For 10 crystals of space group R3m that contain bromine, the lattice parameter a and maximum zone-centre phonon frequency without LO shift listed in the table are results of calculations carried out with SIESTA 5.4.2 at the LDA level.

| crystal | a (Å) | max. phonon at Γ, no LO shift (cm⁻¹) |
|---|---|---|
| Zn2BiBr | 4.484 | 210.33 |
| Mg2BiBr | 4.820 | 268.45 |
| Hf2BrN2Cl | 3.543 | 644.66 |
| Zn2SbBr | 4.359 | 236.36 |
| Zr2BrN2Cl | 3.589 | 620.20 |
| Zn2AsBr | 4.085 | 278.73 |
| Mg2AsBr | 4.371 | 335.54 |
| Zn2PBr | 3.942 | 378.63 |
| Mg2PBr | 4.251 | 403.46 |
| Mg2SbBr | 4.704 | 295.69 |

Taken together, the entries show the maximum zone-centre phonon frequency without LO shift falling as the lattice parameter a grows in most cases, so that a larger lattice parameter a mostly goes with a lower maximum zone-centre phonon frequency without LO shift. One departure from the trend concerns Mg2SbBr and Zn2SbBr. Although the lattice parameter a of Mg2SbBr is larger, at 4.704 Å compared with 4.359 Å, its maximum zone-centre phonon frequency without LO shift is higher, 295.69 cm⁻¹ against 236.36 cm⁻¹. The lattice parameter a spans the range from 3.543 Å for Hf2BrN2Cl to 4.820 Å for Mg2BiBr. A mean lattice parameter a of 4.537 Å is found for the 4 crystals that contain magnesium, whereas the others reach an average of 4.000 Å. Descending a group in the series Mg2PBr 4.251 Å, Mg2AsBr 4.371 Å, Mg2SbBr 4.704 Å, Mg2BiBr 4.820 Å, with all other elements fixed, one finds the lattice parameter a increasing steadily.